Selected crystals that contain bismuth: calculated mean nearest-neighbour distance and density

The table lists the mean nearest-neighbour distance and density of 14 crystals that contain bismuth, calculated with LDA in CP2K. Mean atomic mass: computed from the formula, independent of the calculations. LDA usually gives volumes slightly smaller than measured, and so densities slightly too high.

| crystal | mean nearest-neighbour distance (Å) | density (g/cm³) | mean atomic mass (u) |
|---|---|---|---|
| InBi (wurtzite) | 2.871 | 7.35 | 161.90 |
| Bi2Sb4Te5Se (P3m1) | 3.009 | 7.26 | 135.16 |
| Bi5SbS6 (P3m1) | 2.801 | 7.38 | 113.25 |
| In2BiSb (P-4m2) | 2.825 | 6.62 | 140.09 |
| CaSn2BiAs (P3m1) | 2.934 | 6.39 | 112.28 |
| Ge2Bi2Te3Se2 (Cm) | 2.732 | 7.02 | 122.66 |
| BiVO4 (Cmmm) | 1.928 | 7.19 | 53.99 |
| BiSbN2F2 (C2/c) | 2.099 | 7.62 | 66.12 |
| NaBiTe2 (I4_1/amd) | 3.098 | 6.56 | 121.79 |
| ZrBi (P6_3/mmc) | 2.912 | 9.83 | 150.10 |
| Bi4NClO4 (C2/m) | 2.302 | 9.12 | 94.94 |
| Bi2Te3 (C2/m) | 3.080 | 7.90 | 160.15 |
| Bi2Te3 (R3m) | 3.078 | 7.89 | 160.15 |
| LaIn4Bi3O12 (Pm) | 2.175 | 8.67 | 70.86 |

A larger mean nearest-neighbour distance mostly goes with a higher mean atomic mass in these crystals. The trend does not hold for NaBiTe2 relative to InBi: mean nearest-neighbour distance 3.098 Å against 2.871 Å, mean atomic mass 121.79 u against 161.90 u. The crystal with the larger mean nearest-neighbour distance thus has the lower mean atomic mass. Extremes of mean nearest-neighbour distance: maximum 3.098 Å (NaBiTe2), minimum 1.928 Å (BiVO4).